### Calculated effective electron mass and mean nearest-neighbour distance of crystals that contain phosphorus

The effective electron mass and mean nearest-neighbour distance of 13 crystals that contain phosphorus appear in the table that follows. They come from calculations with r2SCAN, carried out in the unnamed plane-wave code. Unlike the other columns, the mean atomic mass needs no calculation beyond the formula itself.

| crystal | electron mass (mₑ) | mean nearest-neighbour distance (Å) | mean atomic mass (u) |
|---|---|---|---|
| Ga6Sb5P (Pmm2) | 0.03 | 2.5566 | 88.18 |
| GaInAsP (P-4m2) | 0.06 | 2.4747 | 72.61 |
| AlGaIn4P6 (P3m1) | 0.14 | 2.4587 | 61.82 |
| Ag2AsPN4 (I-4) | 0.30 | 1.8489 | 47.21 |
| Ag10SbPS8 (Cm) | 0.31 | 2.4247 | 74.40 |
| Na4Ag5P3 (P-1) | 0.32 | 2.4961 | 60.35 |
| Al2AsP (R3m) | 0.32 | 2.3947 | 39.96 |
| Al3Ga2AsP4 (R3m) | 0.34 | 2.3754 | 41.92 |
| Cd2Si2AsP3 (C2) | 0.34 | 2.3448 | 56.10 |
| Al3AgAsPTe2 (I2_12_12_1) | 0.39 | 2.5152 | 68.74 |
| NaMnPO4 (Pnma) | 0.46 | 1.7360 | 24.70 |
| RbPF6 (R-3) | 0.57 | 1.7857 | 28.80 |
| CsP4F13 (I-4) | 5.56 | 1.7265 | 27.99 |

- Of all the crystals listed, CsP4F13 has the largest effective electron mass (5.56 mₑ) and Ga6Sb5P the smallest (0.03 mₑ).
- As a general tendency, where the mean atomic mass is higher, the effective electron mass is smaller.
- Compare Al3AgAsPTe2 with Ag2AsPN4: Al3AgAsPTe2 has the higher mean atomic mass, 68.74 u as against 47.21 u, and yet its effective electron mass (0.39 mₑ) is larger than that of Ag2AsPN4 (0.30 mₑ).
- A further case runs against the trend. For Ag10SbPS8 the mean atomic mass is 74.40 u and for AlGaIn4P6 it is 61.82 u, so Ag10SbPS8 has the higher mean atomic mass. Even so, the effective electron mass of Ag10SbPS8, 0.31 mₑ, is larger than the 0.14 mₑ of AlGaIn4P6.